## Outward shift of the neighbours, defect formation energy and maximum shift of a host atom in point defects in crystals that contain nitrogen

Listed are 12 point defects in crystals that contain nitrogen with their outward shift of the neighbours, defect formation energy and maximum shift of a host atom, as calculated with MACE-MPA-0 in MACE.

```
crystal   crystal structure                                                     defect  mean outward shift of neighbours (Å)  defect formation energy (eV)  max. shift of a host atom (Å)
ZrSi5N8                 I-4                 Si vacancy (site 2 of 2), cell of 27 atoms                                  0.69                         6.504                            1.1
TiSiN2O                P2_1                               Ti vacancy, cell of 29 atoms                                  0.33                         9.870                            0.8
GaInN2                 P3m1                 Ga vacancy (site 1 of 3), cell of 35 atoms                                  0.38                         6.080                            0.5
Ga2PN                  P3m1                 Ga vacancy (next to 1 N), cell of 35 atoms                                  0.22                         1.956                            0.4
Al2GaN3                Immm                  N vacancy (site 2 of 2), cell of 29 atoms                                 -0.06                         3.807                            0.4
Ga3AlN4                Amm2                               Al vacancy, cell of 31 atoms                                  0.27                         8.571                            0.3
Ge3N4                 Fd-3m                 Ge vacancy (6-fold site), cell of 27 atoms                                  0.16                         6.323                            0.2
ScAl7N8                  Pm          Sc-on-Al antisite (site 4 of 7), cell of 32 atoms                                  0.12                         0.040                            0.1
Si3Ge3N8                P-6                 N vacancy (next to 3 Ge), cell of 27 atoms                                 -0.13                         2.273                            0.1
Hf2CrCN2               P3m1  Cr-on-Hf antisite (next to 3 C and 3 N), cell of 24 atoms                                 -0.03                         2.340                            0.1
Zr6CN3                   R3                  N vacancy (site 2 of 3), cell of 29 atoms                                  0.07                         3.758                            0.1
NbWCN                  Pmm2                                C vacancy, cell of 31 atoms                                  0.00                         1.210                            0.0
```

The outward shift of the neighbours broadly follows the maximum shift of a host atom: crystals whose maximum shift of a host atom is larger mostly have a larger outward shift of the neighbours. The tendency does not hold for the N vacancy in Al2GaN3 and the Sc-on-Al antisite in ScAl7N8: the maximum shift of a host atom of the N vacancy in Al2GaN3 is larger (0.4 Å against 0.1 Å), while its outward shift of the neighbours is smaller (-0.06 Å against 0.12 Å).

A second deviation occurs between the N vacancy in Si3Ge3N8 and the C vacancy in NbWCN, where the larger maximum shift of a host atom belongs to the N vacancy in Si3Ge3N8 (0.1 Å against 0.0 Å) but the outward shift of the neighbours of the N vacancy in Si3Ge3N8, -0.13 Å, is smaller than that of the C vacancy in NbWCN, 0.00 Å. Of the crystals listed, the Si vacancy in ZrSi5N8 has the largest outward shift of the neighbours (0.69 Å) and the N vacancy in Si3Ge3N8 the smallest outward shift of the neighbours (-0.13 Å). For the 3 crystals that contain carbon, the mean outward shift of the neighbours is 0.01 Å, against 0.22 Å for the others. All defects are neutral. Their energies are given for atoms exchanged with the pure elements.